### Table of density of states near the Fermi level and maximum atomic spin moment for crystals of four elements

This table holds calculated density of states near the Fermi level and maximum atomic spin moment for 15 crystals of four elements. The method is r2SCAN, and the program is the unnamed code. Before these calculations, the structures had been relaxed with PBE. The mean atomic mass is not a calculated result. It follows from the formula.

```
crystal,structure,DOS within 0.2 eV of the Fermi level (states/eV per atom),max. spin moment of an atom (μB),mean atomic mass (u)
CoNiPdPt,Pmmm,0.95,2.3,105
ScTaFeCo,P4mm,0.45,1.2,85
HfFe5Ge2Sn2,Cm,0.53,2.8,84
Ba2MnHgS4,P4/mmm,0.21,3.9,82
FeSnBi2O6,Cm,0.12,3.4,69
FeRuBi2O6,R3,0.46,3.7,67
Mn3Ni3SbP2,P-6,0.56,3.4,58
TiRu2BiO6,R3,0.45,0.4,55
Ba2VSbO6,P4/mmm,0.25,1.3,54
FeCuSeO,P3m1,0.46,3.4,54
Mn3Ni3AsP2,P-6,0.58,3.3,53
Mn3Ni3GeP2,P-6,0.49,3.3,53
ZrNbCrN3,I4mm,0.33,2.5,46
Sr2TiRuO6,P4/mmm,0.13,1.1,42
Mg2ZnCuO4,Amm2,0.45,0.6,30
```

Between the density of states near the Fermi level and the mean atomic mass there is no clear pattern here. The density of states near the Fermi level ranges from 0.12 states/eV per atom for FeSnBi2O6 up to 0.95 states/eV per atom for CoNiPdPt. Mean density of states near the Fermi level: 0.65 states/eV per atom for the 4 crystals that contain nickel, 0.35 states/eV per atom for all others.